**On the estimated Vickers hardness, longitudinal speed of sound, volume per atom and band gap of crystals that contain gallium**

In this table you will find 11 crystals that contain gallium. I computed their estimated Vickers hardness, longitudinal speed of sound, volume per atom and band gap with AM05, running SIESTA 5.4.2.

| crystal | structure | estimated Vickers hardness (GPa) | longitudinal speed of sound (km/s) | volume per atom (Å³) | band gap (eV) |
|---|---|---|---|---|---|
| Ga2InSb3 | Imm2 | 4 | 3.91 | 31.090 | 0.0 |
| GaAlSb2 | R3m | 5 | 4.41 | 29.362 | 0.4 |
| GaSb | wurtzite | 5 | 4.09 | 29.241 | 0.0 |
| AlGaIn2As4 | P-42m | 5 | 4.58 | 25.971 | 0.2 |
| AlGaInAs3 | P3m1 | 5 | 4.79 | 24.941 | 0.3 |
| Ga2SbP | P-4m2 | 6 | 4.80 | 24.658 | 0.2 |
| GaIn3P4 | P-43m | 5 | 5.03 | 24.441 | 0.9 |
| GaP | zinc blende | 8 | 6.16 | 20.483 | 1.6 |
| GaBP2 | P-4m2 | 13 | 7.78 | 15.704 | 0.3 |
| GaB3P4 | P-43m | 17 | 9.16 | 13.721 | 0.3 |
| GaBN2 | P-4m2 | 27 | 9.69 | 8.432 | 3.1 |

I find the highest longitudinal speed of sound for GaBN2, at 9.69 km/s, and the lowest for Ga2InSb3, at 3.91 km/s. As a rough rule, the higher the longitudinal speed of sound, the smaller the volume per atom, with some exceptions. Not every pair fits. For GaAlSb2 and GaSb the longitudinal speed of sound is 4.41 km/s and 4.09 km/s, the volume per atom 29.362 Å³ and 29.241 Å³, so GaAlSb2 has the larger volume per atom in spite of its higher longitudinal speed of sound. Of the crystals in the table, 3 contain boron. Their mean longitudinal speed of sound is 8.88 km/s, against 4.72 km/s for the remaining ones.